Substitution energy and maximum gap near the Fermi level for a set of lead-doped crystals

This entry collects calculated values of the substitution energy and maximum gap near the Fermi level for 14 lead-doped crystals. All calculations were carried out in VASP at the PBEsol level.

\begin{tabular}{lrrrr}
\hline
crystal & crystal structure & defect & substitution energy (eV) & max. gap near the Fermi level (eV) \\
\hline
BiFeO3 & R3c & Pb-doped, cell of 30 atoms & 0.652 & 0.220 \\
LiCl & R-3m & Pb-doped, +1\% biaxial strain in the (111) plane, cell of 32 atoms & 5.179 & 3.860 \\
AlGaIn2S6 & R3 & Pb-doped, cell of 30 atoms & 1.269 & 0.241 \\
BaCuSi2P3 & P2\_1/m & Pb-doped, cell of 28 atoms & 1.785 & 0.208 \\
Ba4Nb2O9 & P6\_3/m & Pb-doped, cell of 30 atoms & 3.796 & 3.008 \\
Al3Ga2AsP4 & R3m & Pb-doped, cell of 30 atoms & 2.417 & 0.496 \\
SrF2 & I4/mmm & Pb-doped, −2.25\% biaxial strain in the (001) plane, cell of 24 atoms & 4.824 & 5.828 \\
Al2O3 & R-3c & Pb-doped, cell of 40 atoms & 8.492 & 2.897 \\
NaCuSe & P4/nmm & Pb-doped, cell of 24 atoms & 1.743 & 0.310 \\
AlIn3P4 & P-42m & Pb-doped, −2.4\% biaxial strain in the (001) plane, cell of 32 atoms & 2.400 & 0.590 \\
CsLiMoO4 & F-43m & Pb-doped, cell of 28 atoms & 4.927 & 3.679 \\
Ga5In2P7 & Imm2 & Pb-doped, cell of 28 atoms & 1.578 & 0.450 \\
Sr2SnS4 & Ama2 & Pb-doped, cell of 28 atoms & 1.259 & 1.735 \\
Ca4GeN4 & P2\_1/c & Pb-doped, cell of 36 atoms & 3.343 & 1.246 \\
\hline
\end{tabular}

Among the crystals listed, Pb-doped SrF2 has the largest maximum gap near the Fermi level, at 5.828 eV, and Pb-doped BaCuSi2P3 the smallest, at 0.208 eV. A tendency can be seen for the substitution energy to be higher in those crystals whose maximum gap near the Fermi level is larger.

One departure from this pattern concerns Pb-doped Sr2SnS4 and Pb-doped BaCuSi2P3. The maximum gap near the Fermi level of Pb-doped Sr2SnS4 is larger (1.735 eV against 0.208 eV), while its substitution energy is lower (1.259 eV against 1.785 eV). A mean maximum gap near the Fermi level of 0.436 eV is found for the 4 entries that contain phosphorus, compared with 2.302 eV for the rest of the table. The defects are neutral, and their energies refer to atoms exchanged with the pure elements.